In this section we look at 13 crystals of space group P2/m, whose volume per atom and density were calculated with AM05 in SIESTA and are given in the table below. The mean atomic mass listed in the table follows from the formula of each crystal and does not depend on the calculations.

| crystal | volume per atom (Å³) | density (g/cm³) | mean atomic mass (u) |
|---|---|---|---|
| AgW3 | 15.9 | 17.200 | 164.85 |
| RhRu | 13.4 | 12.644 | 101.99 |
| TaMo3 | 15.8 | 12.288 | 117.20 |
| NiRu | 11.9 | 11.140 | 79.88 |
| NiMo3 | 14.2 | 10.122 | 86.64 |
| NbMo3 | 15.8 | 9.991 | 95.19 |
| TaPt2SnTe8 | 27.6 | 8.577 | 142.55 |
| ZrHfTi2N4 | 10.5 | 8.332 | 52.68 |
| PdPtSe4 | 20.5 | 8.324 | 102.90 |
| TaVO5 | 12.6 | 5.871 | 44.56 |
| ScInSeO2 | 16.9 | 5.317 | 54.15 |
| Mn3CuF8 | 12.2 | 4.303 | 31.70 |
| Mn3FeF8 | 12.4 | 4.150 | 31.05 |

In most cases, a crystal with a higher mean atomic mass also has a larger volume per atom, though this should be read as a tendency rather than a strict rule. Looking closely, RhRu and ScInSeO2 do not fit the pattern. The mean atomic mass is 101.99 u for RhRu and 54.15 u for ScInSeO2, while the volume per atom is 13.4 Å³ for RhRu and 16.9 Å³ for ScInSeO2, so the volume per atom of RhRu is smaller.